The lattice parameter a and lattice parameter b of 8 crystals of space group Pnma that contain platinum were computed with PBEsol. The unnamed code was used for all runs, and the table shows the results.

```
crystal  a (Å)   b (Å)
PtSi      5.58  3.6073
PtGe      5.74  3.7072
PtWSi     5.95  3.9743
TiPtSi    6.30  3.7784
Pt2Si     6.43  3.6536
HfPtSi    6.52  3.8685
ZrPtSi    6.58  3.8881
CaGaPt    7.02  4.3899
```

Of all crystals in the table, CaGaPt has the largest lattice parameter a and PtSi the smallest. As a tendency, the lattice parameter b is larger in crystals whose lattice parameter a is larger.

Pt2Si and PtWSi break the tendency. With 6.43 Å, Pt2Si has a larger lattice parameter a than PtWSi, which has 5.95 Å. Yet the lattice parameter b of Pt2Si, 3.6536 Å, is smaller than that of PtWSi, 3.9743 Å. The series TiPtSi 6.30 Å, ZrPtSi 6.58 Å, HfPtSi 6.52 Å replaces one element by the next one down its group. The lattice parameter a neither rises nor falls all the way.